Given below are volume per atom and Poisson's ratio of 10 crystals that contain arsenic, as calculated with SevenNet-0 using SevenNet.

```
crystal,volume per atom (Å³),Poisson's ratio
Al5As4P (I-4),22.94,0.291
Li3As (Fm-3m),14.33,0.309
In5As4P (I-4),28.85,0.317
Al3GaSb2As2 (Pm),26.54,0.322
GaB4AsP4 (R3m),13.64,0.326
Al4BSb3As2 (Cm),24.53,0.333
Nb4AsP3 (C2),16.70,0.334
MgSiAs2 (I-42d),24.13,0.349
Lu2VAsS8 (I-4m2),24.03,0.378
ZrCoAs (half-Heusler),16.86,0.380
```

Of all entries, ZrCoAs has the highest Poisson's ratio (0.380) and Al5As4P the lowest (0.291). No consistent trend links the volume per atom to the Poisson's ratio across these crystals. The 4 crystals that contain phosphorus have a mean Poisson's ratio of 0.317, the others a mean of 0.345.